Here we look at 8 films that contain oxygen. For each one, LDA calculations in Quantum ESPRESSO 7.5 gave the band gap, electron affinity and ionisation energy shown in the table. Before these calculations, the structures had been relaxed with a different method, HSE06.

```
crystal        crystal structure    film  band gap (eV)  electron affinity (eV)  ionisation energy (eV)
YTaO4(110)                  C2/c   4.7 Å          4.398                    2.27                   6.671
HfO2(101)               P4_2/nmc  14.6 Å          4.150                    2.95                   7.096
LaNbO4(110)                 C2/c  14.6 Å          4.003                    1.60                   5.603
MgTiO3(11-20)                R3c   7.6 Å          3.058                    4.22                   7.280
Sr2TiO4(100)              I4/mmm   9.7 Å          1.790                    2.51                   4.302
Ca2SnO4(100)                Pbam  14.3 Å          1.763                    4.14                   5.906
La2O3(10-11)               P-3m1  11.8 Å          1.237                    1.43                   2.668
In2O3(11-20)                R-3c  11.0 Å          0.639                    6.28                   6.923
```

There is a clear tendency in the table. Crystals whose electron affinity is larger usually have an ionisation energy that is higher. YTaO4(110) and Sr2TiO4(100) break the rule: Sr2TiO4(100) has a larger electron affinity (2.51 eV against 2.27 eV) and still a lower ionisation energy (4.302 eV against 6.671 eV). The electron affinity ranges from 1.43 eV for La2O3(10-11) up to 6.28 eV for In2O3(11-20).